The table lists surface energy and density of states near the Fermi level for 11 films that contain zinc. All values were calculated with PBE in FLEUR.

```
crystal       crystal structure    film  surface energy (J/m²)  DOS within 0.2 eV of the Fermi level (states/eV per atom)
ZnCu(110)             CsCl type  18.8 Å                  1.085                                                      0.279
ZnPt(110)                P4/mmm  10.2 Å                  1.546                                                      0.354
Mg2Zn(110)                 C2/c   8.6 Å                  0.802                                                      0.477
ZnNi(110)                P4/mmm   7.7 Å                  1.607                                                      0.484
Ti2ZnPt(110)               P4mm   9.1 Å                  1.492                                                      0.817
Mn2ZnAl(110)             P4/mmm   7.7 Å                  1.759                                                      0.868
NbZn3(111)           Cu3Au type   6.8 Å                  1.847                                                      0.956
ZnPd3(0001)            P6_3/mmc   9.0 Å                  1.214                                                      1.043
Ti2ZnSi(110)               Pmmm   9.0 Å                  1.590                                                      1.062
Zr2Zn(100)               I4/mmm   8.2 Å                  1.664                                                      1.192
La2ZnAu(110)             P4/mmm   5.4 Å                  0.807                                                      1.421
```

At 1.847 J/m², the surface energy of NbZn3(111) is the highest in the table. The lowest is that of Mg2Zn(110), at 0.802 J/m². Knowing the surface energy of a crystal here says little about its density of states near the Fermi level. The surface energy of Mg2Zn(110) (0.802 J/m²) is close to that of La2ZnAu(110) (0.807 J/m²). Their density of states near the Fermi level, however, is 0.477 states/eV per atom and 1.421 states/eV per atom respectively.